This table covers 12 films with (010) faces that contain silver. It shows the surface energy and band gap of each. The values were computed with PBEsol, using Quantum ESPRESSO.

| crystal | crystal structure | film | surface energy (J/m²) | band gap (eV) |
|---|---|---|---|---|
| Li2AgCl3(010) | Immm | 7.9 Å | 0.178 | 2.979 |
| NaAgH2F4(010) | C2/m | 7.0 Å | 0.214 | 2.804 |
| AgPS3(010) | C2/m | 6.7 Å | 0.201 | 1.821 |
| Ag2GeS3(010) | Cmc2_1 | 3.5 Å | 0.270 | 1.458 |
| CuAgS(010) | Pnma | 7.9 Å | 0.356 | 1.362 |
| KAgO2(010) | P2_1/c | 7.4 Å | 0.732 | 0.302 |
| LiCo2AgO4(010) | C2/m | 5.7 Å | 1.430 | 0.177 |
| Al3Ag(010) | R-3m | 8.7 Å | 1.063 | 0.000 |
| CuAg3Sn2(010) | Immm | 4.2 Å | 0.849 | 0.000 |
| Ag2PdSn(010) | P2_1/m | 7.0 Å | 0.956 | 0.000 |
| Ag2W3(010) | Fmmm | 8.9 Å | 2.316 | 0.000 |
| CuAg2Sb(010) | Pmn2_1 | 10.3 Å | 0.524 | 0.000 |

Ag2W3(010) has the highest surface energy in the table, at 2.316 J/m². Li2AgCl3(010) has the lowest, at 0.178 J/m². The band gap mostly falls as the surface energy grows. A few crystals may break this pattern. An exception: LiCo2AgO4(010) has a surface energy of 1.430 J/m², above the 0.849 J/m² of CuAg3Sn2(010). Its band gap, 0.177 eV, is larger than the 0.000 eV of CuAg3Sn2(010). Among the crystals here, 3 contain sulfur. For these, the surface energy averages 0.276 J/m². For all others it averages 0.918 J/m².